Table of effective hole mass, formation energy and volume per atom: crystals of three elements

Using the unnamed code and r2SCAN+rVV10, the effective hole mass, formation energy and volume per atom were calculated for 11 crystals of three elements. The results are tabulated below. The mean atomic mass given in the table is derived from the composition alone.

```
crystal   structure  hole mass (mₑ)  mean atomic mass (u)  formation energy (eV/atom)  volume per atom (Å³)
La4Te3S3        R3m            2.36                103.46                     −2.0130                 33.71
In5As3P2        R3m            0.08                 86.08                     −0.3513                 27.04
Al4As3P        Amm2            0.29                 45.46                     −0.6341                 22.13
Pb4SO3           Pm            2.60                113.61                     −0.9771                 22.07
W3Te2S4          P1            0.93                103.88                     −0.6735                 21.00
W3MoSe8       P-6m2            0.89                106.60                     −0.6498                 20.66
Ta3VO10        Amm2            2.76                 53.84                     −2.8208                 16.07
WMoO6        Pmn2_1            1.73                 46.97                     −2.1638                 12.29
SrNiO3       P6_3mc            3.80                 38.86                     −2.0001                 11.74
Sc6InN7        C2/m            0.47                 34.47                     −1.9345                 11.49
HfSi5C6        P3m1            0.75                 32.58                     −0.2504                 11.16
```

A larger volume per atom usually goes with a higher mean atomic mass in this table. One departure concerns La4Te3S3 and Pb4SO3. The volume per atom is 33.71 Å³ for La4Te3S3 and 22.07 Å³ for Pb4SO3, while the mean atomic mass is 103.46 u and 113.61 u respectively, so the mean atomic mass of La4Te3S3 is lower despite the larger volume per atom. Among the crystals listed, La4Te3S3 has the largest volume per atom, at 33.71 Å³, while HfSi5C6 has the smallest, at 11.16 Å³.